### Crystals that contain nitrogen: mean nearest-neighbour distance, density and formation energy

Here you will find 14 crystals that contain nitrogen, each with its mean nearest-neighbour distance, density and formation energy. None of these values are measured. They come from PBE+D3(BJ) calculations run in VASP 6.6.1.

| crystal | structure | mean nearest-neighbour distance (Å) | density (g/cm³) | formation energy (eV/atom) |
|---|---|---|---|---|
| AlB5P3N3 | C2 | 1.61 | 2.1 | −0.3353 |
| AlB7PN7 | Imm2 | 1.51 | 2.3 | −0.2959 |
| AlB5N6 | P-62m | 1.49 | 2.4 | −1.0886 |
| AlB5PN5 | Amm2 | 1.50 | 2.4 | −0.7487 |
| AlGaBN3 | P6_3mc | 1.73 | 3.1 | −0.1752 |
| Al2B4SbN5 | P3m1 | 1.76 | 4.0 | −0.1545 |
| Al2BAsN4 | Cm | 1.76 | 4.3 | −0.5726 |
| GaB5Sb2N4 | Amm2 | 1.62 | 4.6 | 0.2140 |
| ZnSiN2 | P3m1 | 1.78 | 4.8 | −0.5522 |
| Ga2B3AsN4 | R3m | 1.72 | 5.3 | −0.5612 |
| In2BrN | R3m | 2.54 | 5.7 | −0.0930 |
| Zn2GeSnN4 | Pc | 1.96 | 6.2 | −0.1360 |
| NbWI2N2 | Cm | 2.31 | 8.6 | −0.1215 |
| MoN | NiAs type | 2.16 | 9.3 | −0.5336 |

As a rule, the density is higher where the mean nearest-neighbour distance is larger. This is a tendency, not a strict law. Compare AlB5P3N3 with AlB5N6. Although AlB5P3N3 has the larger mean nearest-neighbour distance (1.61 Å, against 1.49 Å), its density of 2.1 g/cm³ is lower than the 2.4 g/cm³ of AlB5N6. Of the crystals listed, In2BrN has the largest mean nearest-neighbour distance (2.54 Å) and AlB5N6 the smallest (1.49 Å).